For 19 magnesium-doped crystals, change in volume per atom and distance to the site's neighbours were calculated with PBEsol using VASP. The results are given below.

\begin{tabular}{lrrrr}
\hline
crystal & crystal structure & defect & change in volume (\%) & mean distance to neighbours (Å) \\
\hline
Ag2O & P4\_2/nnm & Mg-doped, −0.8\% biaxial strain in the (001) plane, cell of 24 atoms & -5.9 & 1.90 \\
CdO & rock salt & Mg-doped, cell of 32 atoms & -1.5 & 2.21 \\
Ga2InN3 & P3m1 & Mg-doped, cell of 36 atoms & 0.3 & 2.09 \\
GaSb & wurtzite & Mg-doped, cell of 36 atoms & 0.4 & 2.74 \\
SrAg4BiSb & R3m & Mg-doped, cell of 28 atoms & 0.5 & 3.14 \\
AlGa3SbP3 & P3m1 & Mg-doped, cell of 32 atoms & 0.6 & 2.53 \\
AlInAs2 & P3m1 & Mg-doped, cell of 36 atoms & 0.6 & 2.59 \\
SrAgAs & P6\_3/mmc & Mg-doped, cell of 24 atoms & 0.7 & 2.58 \\
AlGaInSb3 & P3m1 & Mg-doped, cell of 24 atoms & 0.7 & 2.75 \\
Al3GaAsP3 & Cm & Mg-doped, −1\% biaxial strain in the (001) plane, cell of 32 atoms & 0.7 & 2.49 \\
Ta6ZnNi & Pm-3 & Mg-doped, cell of 32 atoms & 0.8 & 2.89 \\
ZnCd2Se3 & P3m1 & Mg-doped, cell of 36 atoms & 0.8 & 2.61 \\
Al3Ga3As4P2 & P3m1 & Mg-doped, cell of 36 atoms & 0.8 & 2.53 \\
AlGaIn2Sb4 & I-42m & Mg-doped, cell of 32 atoms & 0.9 & 2.76 \\
LiTaO3 & R3c & Mg-doped, cell of 40 atoms & 1.1 & 2.12 \\
Li3Ag3BrCl5 & P3m1 & Mg-doped, cell of 36 atoms & 1.1 & 2.64 \\
Zn2SeS & R3m & Mg-doped, cell of 28 atoms & 1.2 & 2.48 \\
TiSb2 & I4/mcm & Mg-doped, cell of 24 atoms & 1.9 & 2.98 \\
Co3S4 & Fd-3m & Mg-doped, cell of 28 atoms & 3.3 & 2.44 \\
\hline
\end{tabular}

The largest value of distance to the site's neighbours is found for Mg-doped SrAg4BiSb, the smallest for Mg-doped Ag2O. The two values are 3.14 Å and 1.90 Å. Change in volume per atom and distance to the site's neighbours do not follow each other in any evident way here. The 3 crystals that contain oxygen have a mean distance to the site's neighbours of 2.08 Å. The others have a mean of 2.64 Å.